I ran PW91 calculations in VASP 6.6.1 for 10 crystals that contain carbon, and the table below gives the formation energy and mean nearest-neighbour distance that came out of them. The mean atomic mass follows from the formula of each crystal and is not one of the calculated results.

```
crystal     structure  formation energy (eV/atom)  mean nearest-neighbour distance (Å)  mean atomic mass (u)
ScAgC2         P4/nmm                      0.1316                                1.809                    44
TaSi3C4          P3m1                     -0.1432                                1.936                    39
WMoSi2C4         P3m1                      0.2449                                1.940                    48
TiC         rock salt                     -0.9136                                2.167                    30
Nb2C        CdI2 type                     -0.5536                                2.199                    66
Ta2C        CdI2 type                     -0.6443                                2.201                   125
Ti3Al2W3C4      P-3m1                     -0.5272                                2.235                    66
HfC         rock salt                     -1.0346                                2.326                    95
TaSnPbC          P3m1                      0.7040                                2.343                   130
HfTiWC          P-6m2                     -0.2225                                2.385                   106
```

The mean nearest-neighbour distance and the mean atomic mass broadly go together here, so that a larger mean nearest-neighbour distance usually comes with a higher mean atomic mass. Not every pair fits, though. TiC has a mean nearest-neighbour distance of 2.167 Å and ScAgC2 one of 1.809 Å, so TiC is the one with the larger mean nearest-neighbour distance, and still its mean atomic mass of 30 u is lower than the 44 u of ScAgC2. Although the mean nearest-neighbour distance of Nb2C (2.199 Å) is close to that of Ta2C (2.201 Å), the two crystals are quite far apart in mean atomic mass, with 66 u against 125 u. HfTiWC comes out with the largest mean nearest-neighbour distance in the table (2.385 Å), and ScAgC2 with the smallest mean nearest-neighbour distance (1.809 Å).